## Calculated maximum gap near the Fermi level, change in volume per atom and distance to the site's neighbours of point defects in crystals that contain tantalum

r2SCAN calculations in the unnamed plane-wave code gave the maximum gap near the Fermi level, change in volume per atom and distance to the site's neighbours listed here for 15 point defects in crystals that contain tantalum.

| crystal | crystal structure | defect | max. gap near the Fermi level (eV) | change in volume (%) | mean distance to neighbours (Å) |
|---|---|---|---|---|---|
| TaNO | P2_1/c | 12.5% P | 1.548 | 5.711 | 2.356 |
| LiTaO3 | R3c | Cu-doped, cell of 70 atoms | 1.882 | 0.456 | 2.396 |
| Ba2TaAlO6 | Fm-3m | Hf-doped, cell of 40 atoms | 3.726 | 3.231 | 2.054 |
| ScTaO4 | C2/c | Ti-doped, cell of 24 atoms | 2.990 | -0.652 | 2.228 |
| K3TaO8 | I-42m | Ti-doped, cell of 48 atoms | 3.075 | -0.472 | 1.994 |
| TaGaO4 | P2/c | 12.5% S | 2.219 | 10.838 | 2.403 |
| Ta3N5 | Cmcm | Re-doped, cell of 48 atoms | 0.773 | -0.265 | 2.072 |
| KTaO3 | cubic perovskite | 4.17% N | 1.593 | 0.605 | 2.024 |
| Sr2TaAlO6 | Fm-3m | S-doped, cell of 40 atoms | 3.599 | 3.883 | 2.245 |
| Ba3SrTa2O9 | P6_3/m | S-doped, cell of 30 atoms | 3.393 | 1.797 | 2.668 |
| Ba2LaTaO6 | R-3 | F-doped, cell of 30 atoms | 4.253 | 0.804 | 2.275 |
| Ta2O5 | Cmmm | 8.33% Bi | 2.130 | 1.223 | 2.067 |
| TaBiO4 | P-1 | Sb-doped, cell of 24 atoms | 3.295 | 0.351 | 2.457 |
| CaTa4O11 | P6_322 | S-doped, cell of 32 atoms | 2.847 | 1.879 | 2.449 |
| YScTa2O8 | P2 | 6.25% F | 4.226 | 1.405 | 2.204 |

The largest maximum gap near the Fermi level belongs to F-doped Ba2LaTaO6 (4.253 eV), the smallest to Re-doped Ta3N5 (0.773 eV). These data show no clear trend of maximum gap near the Fermi level with change in volume per atom. Mean maximum gap near the Fermi level: 3.791 eV for the 3 crystals that contain barium, 2.515 eV for the rest.